### Table of estimated Vickers hardness and elastic constant C12 for crystals that contain arsenic

Listed below are 15 crystals that contain arsenic with their estimated Vickers hardness and elastic constant C12, as obtained from SevenNet-0 calculations in SevenNet.

| crystal | structure | estimated Vickers hardness (GPa) | C12 (GPa) |
|---|---|---|---|
| In5SbAs2P2 | R3m | 2.4 | 31 |
| Al2Ga5Sb4As3 | R3m | 2.9 | 34 |
| GaInAs2 | I-42d | 3.1 | 36 |
| GaInAs2 | P-4m2 | 3.2 | 27 |
| AlIn2As3 | P3m1 | 3.2 | 37 |
| GaIn2As2P | I-4m2 | 3.5 | 31 |
| GaIn4AsP4 | R3m | 3.6 | 38 |
| Al4SbAs2P | R3m | 4.0 | 46 |
| GaAs | zinc blende | 4.0 | 45 |
| Ga2AsP | R3m | 4.3 | 47 |
| Ga2AsP | P-4m2 | 4.5 | 39 |
| GaBAs2 | I-42d | 4.8 | 68 |
| Al5AsP2N2 | R3m | 5.0 | 62 |
| AlAs | zinc blende | 5.3 | 52 |
| Al5As4P | I-4 | 5.5 | 52 |

Where the elastic constant C12 is higher, the estimated Vickers hardness is mostly higher as well. The tendency does not hold in every case. Compare Al2Ga5Sb4As3 and GaInAs2 (P-4m2): the former has the higher elastic constant C12 (34 GPa against 27 GPa), but its estimated Vickers hardness is lower (2.9 GPa against 3.2 GPa). In5SbAs2P2 has the lowest estimated Vickers hardness in the table, at 2.4 GPa. The highest estimated Vickers hardness, 5.5 GPa, is found for Al5As4P.

Some of these crystals exist only on paper, and calculations of this kind do not show which of them can be made.